Crystals of space group Cm: band gap and Debye temperature

We calculated the band gap and Debye temperature for 11 crystals of space group Cm, using PBE in the unnamed plane-wave code, and collected the results in the table that follows. Keep in mind that the mean atomic mass is fixed by the formula and isn't calculated. With PBE, the calculated band gaps are usually smaller than the measured values.

| crystal | band gap (eV) | mean atomic mass (u) | elastic Debye temperature (K) |
|---|---|---|---|
| Al3InO6 | 3.08 | 29.2 | 614.03 |
| Ti3VO8 | 0.00 | 26.9 | 576.09 |
| Si6Ge2SnC3 | 0.00 | 39.0 | 556.32 |
| Si6GeSn2C3 | 0.00 | 42.9 | 523.53 |
| AlIn2N3 | 0.62 | 49.8 | 471.27 |
| Ca2Mg4As3N | 0.56 | 41.6 | 364.83 |
| SiGe2Sn | 0.00 | 73.0 | 322.96 |
| GaIn2P3 | 0.66 | 65.4 | 322.85 |
| Si2Ge4SnPb | 0.00 | 84.1 | 280.75 |
| AlGaIn2Sb4 | 0.00 | 101.7 | 219.34 |
| ZnHg2Te2S | 0.00 | 125.6 | 166.38 |

Al3InO6 comes out with the highest Debye temperature in the table, 614.03 K, while ZnHg2Te2S has the lowest, 166.38 K. On the whole, the higher the Debye temperature, the lower the mean atomic mass, as a rule rather than without fail. The tendency does not hold for every pair. Al3InO6 has the higher Debye temperature (614.03 K against 576.09 K for Ti3VO8), yet its mean atomic mass of 29.2 u is higher than that of Ti3VO8, at 26.9 u.